We ran PET-OMAD-S calculations in UPET for 6 crystals that contain sulfur. The table gives the resulting heat capacity at 300 K and bulk modulus for each of them.

\begin{tabular}{lrrr}
\hline
crystal & structure & isobaric heat capacity at 300 K (J/(K·mol of atoms)) & bulk modulus (GPa) \\
\hline
HfSO & P2\_13 & 20.9 & 142 \\
SnSO & P2\_13 & 21.4 & 106 \\
YScS2 & P4/mmm & 23.0 & 99 \\
MgZn2Se2S & I-4m2 & 23.2 & 60 \\
LiYS2 & R-3m & 23.8 & 51 \\
Cd2TeS & Cm & 23.9 & 48 \\
\hline
\end{tabular}

The heat capacity at 300 K spans from 20.9 J/(K·mol of atoms) for HfSO up to 23.9 J/(K·mol of atoms) for Cd2TeS. Sorted by bulk modulus, the crystals stand in exactly the reverse order from when sorted by heat capacity at 300 K, without a single exception.